### Band gap, volume per atom, formation energy and density for a set of crystals of three elements

Calculations with r2SCAN+D3(BJ), carried out in the unnamed plane-wave code, provide the band gap, volume per atom, formation energy and density of the 9 crystals of three elements listed in the table below.

| crystal | structure | band gap (eV) | volume per atom (Å³) | formation energy (eV/atom) | density (g/cm³) |
|---|---|---|---|---|---|
| ZnGeO3 | R-3 | 3.27 | 9.8 | -1.7940 | 6.3 |
| ZrSiO4 | Cmmm | 1.97 | 10.2 | -3.1151 | 5.0 |
| GaAuF4 | Cmmm | 0.65 | 14.6 | -1.9565 | 6.5 |
| ZnGeSe3 | R-3 | 0.24 | 22.4 | -0.3237 | 5.6 |
| ThPt2Ge2 | P4/nmm | 0.00 | 18.8 | -0.9985 | 13.6 |
| TaNbS4 | P-6m2 | 0.00 | 19.2 | -1.2827 | 5.8 |
| Sb4Te3S3 | C2/m | 0.00 | 29.2 | -0.1773 | 5.5 |
| ZnSnN2 | P-6m2 | 0.00 | 14.5 | 0.7017 | 6.1 |
| Pt3Te4Se2 | Cm | 0.00 | 23.5 | -0.4166 | 9.9 |

The band gap and the volume per atom tend to move in opposite directions: crystals with a larger band gap mostly show a smaller volume per atom. Compared with ZnSnN2, ZnGeSe3 has the larger band gap (0.24 eV against 0.00 eV) and nevertheless the larger volume per atom (22.4 Å³ against 14.5 Å³), contrary to the tendency. The volume per atom ranges from 9.8 Å³ for ZnGeO3 to 29.2 Å³ for Sb4Te3S3.